Computed maximum gap near the Fermi level and maximum atomic spin moment of point defects in crystals that contain oxygen

The maximum gap near the Fermi level and maximum atomic spin moment of 12 point defects in crystals that contain oxygen were calculated with DD-RSH-CAM in the unnamed code and are gathered in the table that follows. The geometries are taken from an earlier relaxation carried out with r2SCAN.

```
crystal   crystal structure                                              defect  max. gap near the Fermi level (eV)  max. spin moment of an atom (μB)
PbTiO3                 P4mm                          Mn-doped, cell of 40 atoms                               2.381                              2.98
Ca2VO3                 C2/m  O vacancy (next to 3 Ca and 3 V), cell of 47 atoms                               3.076                              2.45
Al2O3                  C2/m                          Cd-doped, cell of 40 atoms                               4.393                              0.76
ZrO2                 Pca2_1                           Y-doped, cell of 24 atoms                               3.574                              0.54
ScNbO4                 P2/c                          Ca-doped, cell of 24 atoms                               4.195                              0.48
YTaO4                  P2/c                          Sn-doped, cell of 24 atoms                               4.856                              0.44
HfSiO4             I4_1/amd                          Zn-doped, cell of 48 atoms                               6.124                              0.43
Y3TaO7                 Cmcm                          Hf-doped, cell of 44 atoms                               3.534                              0.41
Ba3Nb2O8               R-3m                          Hf-doped, cell of 26 atoms                               4.469                              0.39
LaNbO4               I4_1/a                          Ge-doped, cell of 48 atoms                               5.320                              0.25
LaGaO3                 R-3c                          Pb-doped, cell of 40 atoms                               2.806                              0.23
HfNb3O6                 R-3                          La-doped, cell of 40 atoms                               1.284                              0.18
```

No consistent pattern links the maximum atomic spin moment to the maximum gap near the Fermi level among these crystals. Of the crystals in the table, Zn-doped HfSiO4 has the largest maximum gap near the Fermi level, at 6.124 eV, and La-doped HfNb3O6 has the smallest, at 1.284 eV.